# Computed bulk modulus and shear modulus for selected crystals of four elements

For this exercise, the bulk modulus and shear modulus of 11 crystals of four elements were calculated with PET-OMAD-S, using UPET, and collected in the table below.

| crystal | bulk modulus (GPa) | shear modulus (GPa) |
|---|---|---|
| Cs4SnPbCl12 (P4/mmm) | 9.76 | 6.1 |
| MgCdSeS (I2_12_12_1) | 52.92 | 14.7 |
| Cd2HgSe2S (Imm2) | 53.59 | 14.6 |
| Al2Ga2Sb3P (P3m1) | 55.33 | 28.6 |
| Mg2CdAsP (P3m1) | 59.69 | 24.6 |
| Al2Ga3As4P (Cm) | 67.60 | 37.3 |
| Al5SbAsP3 (R3m) | 71.02 | 34.8 |
| Al2InAsP2 (Cm) | 71.67 | 35.0 |
| ScVSiGe (P2_1) | 127.11 | 73.1 |
| TaNb3Bi2P2 (Pmm2) | 147.82 | 63.1 |
| ZrTa3Si2Ge2 (Fmmm) | 164.17 | 56.8 |

At one end of the range stood ScVSiGe, with a shear modulus of 73.1 GPa, the highest shear modulus in the table. At the other end stood Cs4SnPbCl12, with 6.1 GPa. The table showed a tendency for the shear modulus to be higher in crystals whose bulk modulus was higher. For ZrTa3Si2Ge2 compared with ScVSiGe, the tendency was reversed. The bulk modulus was 164.17 GPa against 127.11 GPa, while the shear modulus was 56.8 GPa against 73.1 GPa, so ZrTa3Si2Ge2 had the higher bulk modulus and still the lower shear modulus. The 3 crystals that contain cadmium had a mean shear modulus of 18.0 GPa, against 41.9 GPa for the rest.